Results for crystals of two elements: electron–phonon coupling constant, product of resistivity and mean free path, phonon-limited resistivity at 300 K and formation energy

The table lists the electron–phonon coupling constant, product of resistivity and mean free path, phonon-limited resistivity at 300 K and formation energy of 9 crystals of two elements, as calculated at the r2SCAN level with the unnamed plane-wave code.

| crystal | electron–phonon coupling λ | resistivity × mean free path (×10⁻¹⁶ Ω m²) | resistivity from phonons at 300 K (μΩ cm) | formation energy (eV/atom) |
|---|---|---|---|---|
| CuW3 (Cu3Au type) | 0.439 | 8.618 | 12 | 0.32 |
| Cu3Ag (Cmmm) | 0.163 | 7.518 | 2 | 0.12 |
| Mg2Cd (antifluorite) | 0.351 | 10.113 | 7 | 0.05 |
| Zr3Mo2 (R-3m) | 0.787 | 11.825 | 54 | -0.02 |
| AgAu3 (Pmm2) | 0.226 | 9.289 | 4 | -0.04 |
| Ta3Mo2 (R-3m) | 0.408 | 9.378 | 13 | -0.17 |
| Al2Cu (antifluorite) | 0.268 | 9.230 | 4 | -0.21 |
| Al3Ru2 (I4/mmm) | 0.163 | 16.906 | 8 | -0.77 |
| Ti3C2 (P-3m1) | 0.608 | 14.707 | 43 | -0.90 |

- The extremes of the product of resistivity and mean free path are given by Al3Ru2 with 16.906 ×10⁻¹⁶ Ω m² at the upper end and by Cu3Ag with 7.518 ×10⁻¹⁶ Ω m² at the lower end.
- A tendency is observed for the product of resistivity and mean free path to be smaller where the formation energy is higher.
- Mg2Cd goes against this: its formation energy is higher than that of Al2Cu (0.05 eV/atom against -0.21 eV/atom), yet its product of resistivity and mean free path is larger (10.113 ×10⁻¹⁶ Ω m² against 9.230 ×10⁻¹⁶ Ω m²).
- A further exception is observed for Zr3Mo2 and Ta3Mo2: the formation energy of Zr3Mo2 is higher (-0.02 eV/atom against -0.17 eV/atom), but its product of resistivity and mean free path is larger than that of Ta3Mo2 (11.825 ×10⁻¹⁶ Ω m² against 9.378 ×10⁻¹⁶ Ω m²).
- For the 3 entries that contain copper, the product of resistivity and mean free path averages 8.455 ×10⁻¹⁶ Ω m². The remaining entries average 12.036 ×10⁻¹⁶ Ω m².